The values below are calculated, not measured. They give the minimum direct gaps of 10 crystals of space group P3m1 that contain nitrogen, from G0W0@PBE runs in VASP. The crystal structures were relaxed beforehand with r2SCAN. The mean atomic mass is not a calculated result. It follows from the formula.

```
crystal  minimum direct gap (eV)  mean atomic mass (u)
AlBN2                      6.732                  16.5
AlB5N6                     6.542                  13.8
GaBN2                      4.782                  27.1
ScAlN2                     4.497                  25.0
YAlBN3                     2.849                  28.1
Al5InN6                    2.704                  27.8
InBN2                      1.631                  38.4
Ga3InN4                    1.458                  47.5
MgGeN2                     1.336                  31.2
ScIn3N4                    1.001                  55.7
```

The mean atomic mass and the minimum direct gap tend to move in opposite ways. A higher mean atomic mass usually comes with a smaller minimum direct gap. AlB5N6 and AlBN2 are a counterexample. With 16.5 u against 13.8 u, AlBN2 has the higher mean atomic mass. But its minimum direct gap is larger: 6.732 eV, against 6.542 eV for AlB5N6. The minimum direct gap averages 1.699 eV over the 4 crystals that contain indium. Over the other crystals it averages 4.456 eV.